**Crystals that contain sodium: calculated formation energy, volume per atom and band gap**

The following table gives calculated values of formation energy, volume per atom and band gap for 10 crystals that contain sodium. The calculations were carried out in ABINIT at the PBEsol level. Unlike the other columns, the mean atomic mass was not calculated but derived from the formula of each crystal.

<table>
<tr><th>crystal</th><th>structure</th><th>mean atomic mass (u)</th><th>formation energy (eV/atom)</th><th>volume per atom (Å³)</th><th>band gap (eV)</th></tr>
<tr><td>Na5Li3F8</td><td>I4/mmm</td><td>18</td><td>-2.775</td><td>10.942</td><td>6.80</td></tr>
<tr><td>Na2HgI4</td><td>I-4</td><td>108</td><td>-0.978</td><td>41.845</td><td>2.21</td></tr>
<tr><td>NaMg2</td><td>Cmcm</td><td>24</td><td>0.091</td><td>25.604</td><td>0.00</td></tr>
<tr><td>Rb3NaLi4O4</td><td>Pm</td><td>31</td><td>-1.408</td><td>15.717</td><td>2.28</td></tr>
<tr><td>NaTaO3</td><td>P4/mbm</td><td>50</td><td>-2.720</td><td>11.832</td><td>2.35</td></tr>
<tr><td>NaCl</td><td>rock salt</td><td>29</td><td>-1.857</td><td>22.130</td><td>5.02</td></tr>
<tr><td>NaNbO3</td><td>R3m</td><td>33</td><td>-2.549</td><td>12.358</td><td>2.30</td></tr>
<tr><td>NaLiGeTeO6</td><td>R3</td><td>33</td><td>-1.586</td><td>11.971</td><td>3.01</td></tr>
<tr><td>RbNa3Li4O4</td><td>Pm</td><td>21</td><td>-1.440</td><td>12.262</td><td>2.49</td></tr>
<tr><td>NaTaO3</td><td>R3c</td><td>50</td><td>-2.723</td><td>11.791</td><td>2.80</td></tr>
</table>

- On the whole, the volume per atom is larger where the formation energy is higher, even if not every pair of crystals follows this pattern.
- An exception to the trend appears when NaLiGeTeO6 is compared with NaNbO3. The formation energy of NaLiGeTeO6, -1.586 eV/atom, is higher than that of NaNbO3, -2.549 eV/atom, and still its volume per atom is smaller, 11.971 Å³ against 12.358 Å³.
- A second departure from this tendency appears for RbNa3Li4O4 and NaCl: although RbNa3Li4O4 has the higher formation energy (-1.440 eV/atom against -1.857 eV/atom), its volume per atom of 12.262 Å³ is smaller than the 22.130 Å³ found for NaCl.
- The volume per atom spans a range from 10.942 Å³ for Na5Li3F8 up to 41.845 Å³ for Na2HgI4.

Calculations of this kind do not show whether all of these crystals can actually be made, and some of them exist only on paper.